## Point defects in crystals that contain phosphorus: calculated maximum shift of a host atom, outward shift of the neighbours and maximum gap near the Fermi level

For 9 point defects in crystals that contain phosphorus, the maximum shift of a host atom, outward shift of the neighbours and maximum gap near the Fermi level were determined by calculation. The method was PBEsol and the code was VASP.

```
crystal     crystal structure                                                      defect  max. shift of a host atom (Å)  mean outward shift of neighbours (Å)  max. gap near the Fermi level (eV)
Ga2In2AsP3               Pmm2         In vacancy (next to 2 As and 2 P), cell of 31 atoms                            0.6                                -0.370                                0.31
Ga2AsP                   P3m1                                As vacancy, cell of 35 atoms                            0.4                                -0.229                                0.22
AlGa5PN5                   R3                   N vacancy (site 1 of 3), cell of 23 atoms                            0.4                                -0.003                                1.61
AlInP2                  P-4m2                          In-on-P antisite, cell of 32 atoms                            0.3                                 0.164                                0.21
CuP2                   P2_1/c                                Cu vacancy, cell of 23 atoms                            0.2                                -0.032                                0.67
NaCdP                  P6_3mc                                Na vacancy, cell of 23 atoms                            0.2                                -0.041                                0.21
Ga2InAs2P                Imm2                          Ga-on-P antisite, cell of 30 atoms                            0.1                                 0.043                                0.23
Al2InAsP2                P3m1  As-on-P antisite (next to 3 Al and 1 In), cell of 24 atoms                            0.1                                 0.056                                0.60
Al2Ga2AsP3                R3m           Al-on-Ga antisite (next to 4 P), cell of 32 atoms                            0.0                                 0.003                                1.25
```

Within this set, the maximum gap near the Fermi level shows no evident dependence on the maximum shift of a host atom. The mean maximum gap near the Fermi level is 0.92 eV for the 4 crystals that contain aluminium and 0.33 eV for all others.